Cadmium-doped crystals: change in volume per atom, distance to the site's neighbours and gap between filled and empty levels

This table brings together 10 cadmium-doped crystals and reports their change in volume per atom, distance to the site's neighbours and gap between filled and empty levels, which we compute with LDA in CP2K.

```
crystal      crystal structure                      defect  change in volume (%)  mean distance to neighbours (Å)  gap between filled and empty levels (eV)
MgZnO2                      Cm  Cd-doped, cell of 24 atoms                   2.6                           2.1554                                     1.309
ZnGeP2                   I-42d  Cd-doped, cell of 40 atoms                   1.2                           2.4772                                     1.111
Zn2TeSe                  P-4m2  Cd-doped, cell of 32 atoms                   1.4                           2.6757                                     0.852
ZnTe                    P6_422  Cd-doped, cell of 24 atoms                   1.7                           2.7894                                     0.501
ZnCu2GeS4                I-42m  Cd-doped, cell of 40 atoms                   1.4                           2.4922                                     0.484
GaIn2P3                   P3m1  Cd-doped, cell of 24 atoms                  -0.4                           2.4836                                     0.000
ZnIn2Se4                   I-4  Cd-doped, cell of 35 atoms                  -0.6                           2.6100                                     0.000
BiSb5Te6Se3                 Cm  Cd-doped, cell of 30 atoms                  -1.1                           2.9276                                     0.000
AlAgTe2                  I-42d  Cd-doped, cell of 32 atoms                   0.9                           2.7664                                     0.000
AlSb               zinc blende  Cd-doped, cell of 54 atoms                   0.5                           2.7304                                     0.000
```

A larger change in volume per atom usually goes with a larger gap between filled and empty levels, although the trend is not strict. One exception involves Cd-doped ZnTe and Cd-doped ZnGeP2. Although Cd-doped ZnTe has the larger change in volume per atom, with 1.7 % against 1.2 %, its gap between filled and empty levels of 0.501 eV is smaller than that of Cd-doped ZnGeP2, 1.111 eV. A mean gap between filled and empty levels of 0.710 eV characterizes the 6 crystals that contain zinc, while the remaining crystals average 0.000 eV.